# Poisson's ratio, bulk modulus, shear modulus and volume per atom for crystals of space group C2/m

Below are the Poisson's ratio, bulk modulus, shear modulus and volume per atom of 16 crystals of space group C2/m. These were computed, not measured. We used PET-MAD-S 1.6 as run in UPET. The results did not tell us which crystals can be made. Some of them exist only on paper.

```
crystal      Poisson's ratio  bulk modulus (GPa)  shear modulus (GPa)  volume per atom (Å³)
Hf4Ta3C7               0.225              233.83               157.32                 11.81
Hf2Ti3NbN6             0.263              240.74               135.25                 10.50
Zr4W3N7                0.377              205.11                55.11                 11.49
W3Si4Ge2               0.174              189.81               158.66                 13.91
Ge4Sn3Te7              0.222               39.57                26.98                 29.18
Cd3Os4Si3              0.316              179.37                75.06                 14.99
Zr2Hf3N5               0.248              218.53               132.66                 11.85
TiW2SnS8               0.228               45.32                30.17                 20.54
CaMg2AsN               0.190               53.46                41.72                 21.34
Ca3ZrHf2N6             0.191              174.17               135.71                 13.01
Sc4GaN5                0.216              203.40               142.47                 10.95
Zr5NbN6                0.274              216.87               115.20                 11.96
Hf2V2CN3               0.284              270.35               136.76                 10.37
Cs2LiGaH4F2            0.259               20.91                11.98                 16.72
HfTa4C5                0.257              248.34               144.08                 11.33
YSc4AlN6               0.197              189.10               143.70                 11.43
```

The bulk modulus was highest for Hf2V2CN3 (270.35 GPa) and lowest for Cs2LiGaH4F2 (20.91 GPa). We saw a tendency in the table. Where the bulk modulus was higher, the volume per atom was mostly smaller. Hf4Ta3C7 went against this. Its bulk modulus was higher than that of Sc4GaN5 (233.83 GPa against 203.40 GPa). Yet its volume per atom was larger: 11.81 Å³ against 10.95 Å³. The same happened with Zr5NbN6 and YSc4AlN6. Zr5NbN6 had a higher bulk modulus (216.87 GPa for Zr5NbN6, 189.10 GPa for YSc4AlN6). But its volume per atom was larger, at 11.96 Å³ compared with 11.43 Å³. The 3 crystals that contain carbon had a mean bulk modulus of 250.84 GPa. The others averaged 152.03 GPa.